We look at 8 crystals of space group R-3. Their minimum direct gaps were calculated with HSE06. The code was VASP. Before these calculations, the structures had been relaxed with r2SCAN. Unlike the other columns, the mean atomic mass is not computed. The formula gives it.

```
crystal    mean atomic mass (u)  minimum direct gap (eV)
Te                       127.60                     1.27
CdSnO3                    55.82                     2.82
Ba2TaBiO6                 76.06                     3.64
ZrMnO3                    38.83                     4.58
HfCdO3                    67.78                     4.80
CsAlC2O6                  27.99                     6.72
RbAlC2O6                  23.25                     6.95
KAlC2O6                   18.61                     7.07
```

The minimum direct gap ranges from 1.27 eV for Te to 7.07 eV for KAlC2O6. Crystals with a higher mean atomic mass mostly have a smaller minimum direct gap. Ba2TaBiO6 and CdSnO3 are one exception. The mean atomic mass of Ba2TaBiO6 is higher (76.06 u against 55.82 u). But its minimum direct gap is larger (3.64 eV against 2.82 eV). Going down a group gives this series: KAlC2O6 7.07 eV, RbAlC2O6 6.95 eV, CsAlC2O6 6.72 eV. Each step decreases the minimum direct gap.